The table below lists 11 sheets that contain gallium with their minimum direct gap and ionisation energy, all of them calculated with PBE+D3(BJ) in CP2K 2026.2.

| crystal | form | minimum direct gap (eV) | ionisation energy (eV) |
|---|---|---|---|
| GaTe | 2 layers | 1.30 | 4.40 |
| Ga4TeSe2S | 2 layers | 1.38 | 5.02 |
| Ga3TeSe2 | 2 layers | 1.29 | 5.15 |
| GaP | single layer | 2.05 | 5.31 |
| GaInTeSe | single layer | 1.30 | 5.42 |
| GaSe | turned 180°, Se over a hollow | 1.49 | 5.43 |
| Ga2Te2ICl | 4 layers | 1.52 | 5.61 |
| Ga2SeS | 2 layers | 1.75 | 5.64 |
| Ga8Se7S | single layer | 2.13 | 5.80 |
| GaS | 2 layers | 2.10 | 5.89 |
| LiGaCl4 | single layer | 3.35 | 7.85 |

There is a tendency here: where the ionisation energy is higher, the minimum direct gap is usually larger too. Compare GaSe with GaP. The ionisation energy is higher for GaSe (5.43 eV against 5.31 eV), but the minimum direct gap of GaSe is smaller (1.49 eV against 2.05 eV). LiGaCl4 comes out with the highest ionisation energy in the table, 7.85 eV, while GaTe has the lowest, 4.40 eV.